# Data on band gaps for crystals of space group R3m that contain nitrogen

The table lists the band gaps of 7 crystals of space group R3m that contain nitrogen, calculated with LDA in ABINIT. The structures used here were obtained from an earlier relaxation with PBE+D3(BJ). The mean atomic mass requires no calculation, as the formula determines it.

| crystal | mean atomic mass (u) | band gap (eV) |
|---|---|---|
| LiAsNF | 28.72 | 1.41 |
| SiGeN2 | 32.18 | 1.71 |
| NaAsNF | 32.73 | 1.50 |
| BaSiN2 | 48.36 | 0.76 |
| AgAsNF | 53.95 | 0.76 |
| SiPbN2 | 65.82 | 1.06 |
| ZnCdBrN | 67.93 | 0.00 |

At the extremes of band gap lie SiGeN2, with 1.71 eV, and ZnCdBrN, with 0.00 eV. Crystals with a larger band gap tend to have a lower mean atomic mass. Compared with BaSiN2, SiPbN2 has a larger band gap, 1.06 eV against 0.76 eV, and nevertheless a higher mean atomic mass, 65.82 u against 48.36 u. Not all of these crystals are known to be synthesisable, and calculations alone cannot settle the question. Some exist only on paper.